## Calculated volume per atom, band gap, formation energy and density for crystals of space group R-3m that contain chlorine

I ran PBEsol calculations in VASP for 12 crystals of space group R-3m that contain chlorine. The table gives their volume per atom, band gap, formation energy and density.

| crystal | volume per atom (Å³) | band gap (eV) | formation energy (eV/atom) | density (g/cm³) |
|---|---|---|---|---|
| CsCoCl3 | 24.66 | 0.00 | −1.20 | 4.02 |
| Ag4AsCl | 19.12 | 0.00 | 0.07 | 7.84 |
| AlGaAu6Cl12 | 22.84 | 0.00 | −0.21 | 6.19 |
| Al2SbCl | 23.23 | 0.00 | −0.09 | 3.77 |
| Ag2BrCl | 21.49 | 0.55 | −0.40 | 6.40 |
| CsMnCl3 | 26.91 | 1.03 | −1.51 | 3.63 |
| Tl2BrCl | 33.42 | 1.94 | −0.92 | 6.51 |
| Cs4GeSnCl12 | 30.16 | 2.33 | −1.54 | 3.51 |
| CsScCl4 | 28.36 | 2.77 | −2.00 | 3.12 |
| K5Br2Cl3 | 32.31 | 4.51 | −1.93 | 2.37 |
| K4BrCl3 | 31.61 | 4.54 | −1.95 | 2.25 |
| K5BrCl4 | 31.40 | 4.54 | −1.96 | 2.21 |

Crystals with a larger band gap mostly have a larger volume per atom as well. It is a tendency, not a strict rule. Compare K5BrCl4 with Tl2BrCl. K5BrCl4 has the larger band gap of the two, 4.54 eV against 1.94 eV. Its volume per atom is still smaller, 31.40 Å³ against 33.42 Å³.

Averaged over the 3 crystals that contain potassium, the volume per atom is 31.77 Å³. For the rest it is 25.58 Å³. The largest volume per atom belongs to Tl2BrCl, with 33.42 Å³. The smallest belongs to Ag4AsCl, with 19.12 Å³.